# Calculated density of states near the Fermi level and work function of films that contain tantalum

For each of 10 films that contain tantalum, we calculated the density of states near the Fermi level and work function with optB88-vdW, using VASP 6.6.1, and the results are collected in the table below. Before these calculations, the structures had been relaxed with another method, PBEsol.

| crystal | crystal structure | film | DOS within 0.2 eV of the Fermi level (states/eV per atom) | work function (eV) |
|---|---|---|---|---|
| TiTa(010) | Cmmm | 13.7 Å | 1.7 | 4.78 |
| Ta3V2C5(001) | – | 11 Å, V at the surface | 0.5 | 4.64 |
| TaSiGe(0001) | P3_212 | 11.1 Å | 0.7 | 4.48 |
| TaC(110) | rock salt | 7.9 Å | 0.5 | 4.36 |
| TaMo(100) | Cmmm | 11.2 Å | 1.2 | 4.20 |
| Ta2VC3(010) | Immm | 10.9 Å | 0.5 | 4.11 |
| Ta3Nb2C5(001) | – | 11 Å, Nb at the surface | 0.3 | 3.91 |
| Ta2NbC3(100) | C2/m | 13.3 Å | 0.3 | 3.86 |
| HfTaC2(110) | P4/mmm | 9.0 Å | 0.2 | 3.74 |
| Hf2Ta3C5(001) | – | 11 Å, Hf at the surface | 0.3 | 3.36 |

A higher density of states near the Fermi level and a larger work function tend to go together in these crystals, even if not every crystal fits the pattern. TaMo(100) and Ta3V2C5(001) are an example that does not fit. Although the density of states near the Fermi level of TaMo(100) is higher (1.2 states/eV per atom, versus 0.5 states/eV per atom for Ta3V2C5(001)), its work function is smaller (4.20 eV, versus 4.64 eV). Averaged over the 7 crystals that contain carbon, the density of states near the Fermi level is 0.4 states/eV per atom. For the remaining crystals the average is 1.2 states/eV per atom. TiTa(010) stands out with the highest density of states near the Fermi level in the table (1.7 states/eV per atom), while the lowest density of states near the Fermi level belongs to HfTaC2(110) (0.2 states/eV per atom).